Calculated defect formation energy, maximum shift of a host atom and outward shift of the neighbours of point defects in crystals that contain germanium

This table holds the defect formation energy, maximum shift of a host atom and outward shift of the neighbours of 9 point defects in crystals that contain germanium. All values were computed in MACE at the MACE-MPA-0 level.

```
crystal    crystal structure                                                                                                 defect  defect formation energy (eV)  max. shift of a host atom (Å)  mean outward shift of neighbours (Å)
Zn3Ag3Ge2               Pmm2                                                             Zn vacancy (site 2 of 2), cell of 31 atoms                          0.08                          0.149                                 -0.05
SiGe                     R3m  Ge-on-Si antisite (next to 1 Ge and 3 Si), +0.5% biaxial strain in the (0001) plane, cell of 32 atoms                          0.00                          0.046                                  0.04
Ge4PbO9                   C2                                                              O vacancy (site 5 of 5), cell of 27 atoms                          4.01                          0.277                                 -0.27
Si2GeO6                   C2                                                              O vacancy (site 3 of 3), cell of 35 atoms                          5.94                          0.635                                 -0.28
Si2GeSn                 P3m1                                                                    Si-on-Ge antisite, cell of 36 atoms                          0.02                          0.040                                 -0.04
Si3Ge5Sn2              I-4m2                                                             Ge vacancy (site 1 of 3), cell of 29 atoms                          2.57                          0.353                                 -0.33
Ti2SiGe                 P2/m                                                                           Si vacancy, cell of 23 atoms                          1.65                          0.171                                 -0.03
La2MgGeO6               Pmm2                                                              O vacancy (site 1 of 5), cell of 29 atoms                          4.07                          0.495                                 -0.45
Si3Ge2                  R-3m                                                             Si vacancy (site 2 of 3), cell of 29 atoms                          1.63                          2.040                                 -0.54
```

As a tendency, the crystals with the larger maximum shifts of a host atom are those with the smaller outward shifts of the neighbours, with some exceptions. This does not hold for the Ge-on-Si antisite in SiGe against the Si-on-Ge antisite in Si2GeSn. With 0.046 Å its maximum shift of a host atom is larger than the 0.040 Å of the Si-on-Ge antisite in Si2GeSn, but its outward shift of the neighbours is larger: 0.04 Å compared with -0.04 Å. The maximum shift of a host atom ranges from 0.040 Å for the Si-on-Ge antisite in Si2GeSn up to 2.040 Å for the Si vacancy in Si3Ge2.

The energies listed are for neutral defects, where atoms are exchanged with the pure elements.